### Crystals that contain sulfur: minimum direct gaps

For 7 crystals that contain sulfur, the minimum direct gaps were calculated with r2SCAN using Quantum ESPRESSO 7.5, and the results are collected below. The crystal structures were relaxed with HSE06+D3 before these calculations. The column for the mean atomic mass is taken from the formula rather than from the calculations.

| crystal | mean atomic mass (u) | minimum direct gap (eV) |
|---|---|---|
| TiS3 (P2_1/m) | 36.0 | 0.51 |
| PtS2 (CdI2 type) | 86.4 | 1.16 |
| WS2 (P6_3/mmc) | 82.7 | 1.95 |
| HfS2 (CdI2 type) | 80.9 | 2.06 |
| SiS2 (CdI2 type) | 30.7 | 2.32 |
| SO2 (Aea2) | 21.4 | 3.78 |
| CSO (R3m) | 20.0 | 5.51 |

Looking at the minimum direct gap, TiS3 is at the low end of the table with 0.51 eV and CSO at the high end with 5.51 eV. Crystals with a larger minimum direct gap mostly have a lower mean atomic mass. WS2 and TiS3 go against this: WS2 has a minimum direct gap of 1.95 eV and TiS3 one of 0.51 eV, but the mean atomic mass is 82.7 u for WS2 and 36.0 u for TiS3, so that of WS2 is higher.